What you see in the table are the elastic constant C11, volume per atom, shear modulus and density of 7 crystals that contain sulfur, calculated with PET-OMAD-S+D3(BJ) using UPET.

```
crystal           C11 (GPa)  volume per atom (Å³)  shear modulus (GPa)  density (g/cm³)
Al4TeSeS2 (P3m1)         86                 23.00                19.76              3.4
As2Te2S (R3m)            88                 23.02                21.60              6.3
Al2SeS (P-6m2)          101                 21.84                23.04              3.1
Al2SeS (R3m)            104                 21.81                24.15              3.1
InAs3Se3S3 (R3m)        105                 20.46                26.68              5.5
Zn4CdS5 (R3m)           115                 19.67                28.56              4.5
Mo2TeSe2S (R3m)         189                 18.95                43.98              7.4
```

The ranking by elastic constant C11 and the ranking by shear modulus are identical here, crystal for crystal. The elastic constant C11 spans from 86 GPa for Al4TeSeS2 up to 189 GPa for Mo2TeSe2S.

One caution: from calculations like these we cannot tell whether all of these crystals can be made, and some of them exist only on paper.